Calculated defect formation energy, outward shift of the neighbours and maximum shift of a host atom are given for 10 point defects in crystals that contain magnesium. The calculations used SevenNet-l3i5 and were run in SevenNet 0.13.0.

| crystal | crystal structure | defect | defect formation energy (eV) | mean outward shift of neighbours (Å) | max. shift of a host atom (Å) |
|---|---|---|---|---|---|
| Mg3CdF8 | Cmmm | Mg vacancy (site 2 of 2), cell of 23 atoms | 12.172 | 0.15 | 0.20 |
| CaMgSi | Pnma | Si vacancy, cell of 23 atoms | 1.575 | 0.06 | 0.13 |
| MgCu2 | cubic Laves | Cu vacancy, cell of 23 atoms | 0.948 | -0.04 | 0.05 |
| Mg2ZnO3 | I4/mmm | O vacancy (next to 5 Mg and 1 Zn), +0.75% biaxial strain in the (001) plane, cell of 29 atoms | 6.060 | -0.01 | 0.41 |
| MgZn3CdSe5 | Imm2 | Se vacancy (site 5 of 5), cell of 29 atoms | 3.271 | 0.00 | 0.83 |
| CaMg2Bi2 | P-3m1 | Bi-on-Mg antisite, cell of 30 atoms | 1.518 | 0.29 | 0.32 |
| MgGa2O4 | Imma | Ga-on-Mg antisite, cell of 28 atoms | 3.083 | -0.05 | 0.05 |
| MgZnO2 | R-3m | O vacancy, cell of 63 atoms | 5.097 | -0.05 | 0.19 |
| LuMg6Sc | P-6m2 | Mg vacancy (site 1 of 2), cell of 23 atoms | 1.151 | -0.01 | 0.10 |
| Mg3Cd3Te2S4 | Pm | Mg vacancy (site 1 of 3), cell of 23 atoms | 3.578 | -0.07 | 0.48 |

No clear dependence of the maximum shift of a host atom on the outward shift of the neighbours can be read from the table. The outward shift of the neighbours ranges from -0.07 Å for the Mg vacancy in Mg3Cd3Te2S4 to 0.29 Å for the Bi-on-Mg antisite in CaMg2Bi2.